The transverse speed of sound and longitudinal speed of sound given here for 10 elemental crystals are computed values. They come from PBE calculations carried out with Quantum ESPRESSO 7.5.

```json
[
  {"crystal": "C", "structure": "diamond", "transverse speed of sound (km/s)": 12.2, "longitudinal speed of sound (km/s)": 17.9},
  {"crystal": "Co", "structure": "Fd-3m", "transverse speed of sound (km/s)": 3.1, "longitudinal speed of sound (km/s)": 6.0},
  {"crystal": "Si", "structure": "diamond", "transverse speed of sound (km/s)": 5.2, "longitudinal speed of sound (km/s)": 8.7},
  {"crystal": "Ge", "structure": "diamond", "transverse speed of sound (km/s)": 2.9, "longitudinal speed of sound (km/s)": 4.8},
  {"crystal": "Tc", "structure": "hcp", "transverse speed of sound (km/s)": 3.5, "longitudinal speed of sound (km/s)": 6.6},
  {"crystal": "Pd", "structure": "hcp", "transverse speed of sound (km/s)": 1.8, "longitudinal speed of sound (km/s)": 4.3},
  {"crystal": "Mg", "structure": "hcp", "transverse speed of sound (km/s)": 3.3, "longitudinal speed of sound (km/s)": 5.9},
  {"crystal": "Fe", "structure": "bcc", "transverse speed of sound (km/s)": 3.2, "longitudinal speed of sound (km/s)": 6.0},
  {"crystal": "Sn", "structure": "diamond", "transverse speed of sound (km/s)": 2.0, "longitudinal speed of sound (km/s)": 3.4},
  {"crystal": "As", "structure": "Pm-3m", "transverse speed of sound (km/s)": 2.5, "longitudinal speed of sound (km/s)": 4.6}
]
```

Sorting by longitudinal speed of sound roughly sorts the crystals by transverse speed of sound as well. Where the longitudinal speed of sound is higher, the transverse speed of sound is usually higher. Co and Mg run against this trend. Co has the higher longitudinal speed of sound (6.0 km/s against 5.9 km/s). Yet its transverse speed of sound is lower, at 3.1 km/s against 3.3 km/s. The longitudinal speed of sound of C is the highest in this set, at 17.9 km/s. At the other end, Sn has a longitudinal speed of sound of 3.4 km/s.